The table below lists the transverse speed of sound and elastic constant C11 of 9 crystals of space group P31m, all calculated with PET-OMAD-S in UPET.

| crystal | transverse speed of sound (km/s) | C11 (GPa) |
|---|---|---|
| Al6PN5 | 5.45 | 300.3 |
| In6PN5 | 2.64 | 179.9 |
| Mg6Te2SeS3 | 2.01 | 63.9 |
| Be5CdTe6 | 2.37 | 96.8 |
| Ti5NbC3 | 3.62 | 326.8 |
| Zn2CdHg3Se3S3 | 1.66 | 83.0 |
| NbV5C3 | 3.67 | 407.9 |
| TiTaN | 3.37 | 383.2 |
| TaVCN | 4.08 | 509.4 |

The elastic constant C11 is highest for TaVCN, at 509.4 GPa, and lowest for Mg6Te2SeS3, at 63.9 GPa. The transverse speed of sound and the elastic constant C11 tend to rise together: where the transverse speed of sound is higher, the elastic constant C11 is usually higher too. Al6PN5 and NbV5C3 go against this tendency. Al6PN5 has the higher transverse speed of sound (5.45 km/s against 3.67 km/s), yet its elastic constant C11 is lower: 300.3 GPa against 407.9 GPa. The 3 crystals that contain carbon have a mean elastic constant C11 of 414.7 GPa, while the others average 184.5 GPa.